# A survey of crystals of four elements by calculated elastic constant C12, elastic constant C11 and transverse speed of sound

For 15 crystals of four elements, the elastic constant C12, elastic constant C11 and transverse speed of sound listed here were calculated with SevenNet-l3i5, using SevenNet.

```
crystal      structure  C12 (GPa)  C11 (GPa)  transverse speed of sound (km/s)
TiVSiC             R3m      121.2      266.6                               3.8
Sr2TiPbO6         P4mm       75.2      152.5                               2.2
TiMn2SnO6           R3      141.7      255.9                               3.0
Sc2AlBiO6           R3      127.4      267.4                               3.4
Zr2Ta3NbN6       P-6m2      192.2      478.7                               3.6
Ba6GaBiO2       P4/mmm       21.1       47.0                               1.5
FeNiRu2Si8         R3m      130.7      158.0                               2.0
Hf2TiNb2C5         R3m      143.5      476.0                               4.3
Al2Mo4CN         P-3m1      129.1      219.3                               2.8
Cu2HgSnSe4         I-4       46.7       66.7                               1.6
Sr3ZrNb2O9       P-3m1      113.0      247.5                               3.5
Zr10AlIn6Sn      P-31m       76.0      144.8                               1.9
HfZnIn2O6          R-3      118.9      230.4                               2.7
Sc2GeTe2Se2       R-3m       18.9       44.5                               1.2
ZrTiCo2O6           R3      147.6      249.3                               2.9
```

The elastic constant C12 ranges from 18.9 GPa for Sc2GeTe2Se2 to 192.2 GPa for Zr2Ta3NbN6. As a rule, the elastic constant C12 tends to be higher where the elastic constant C11 is higher. One exception is TiVSiC: its elastic constant C11 is higher than that of FeNiRu2Si8 (266.6 GPa against 158.0 GPa), yet its elastic constant C12, 121.2 GPa, is lower than that of FeNiRu2Si8, 130.7 GPa. For the 3 crystals that contain niobium, the elastic constant C12 averages 149.6 GPa, whereas the other crystals average 96.2 GPa.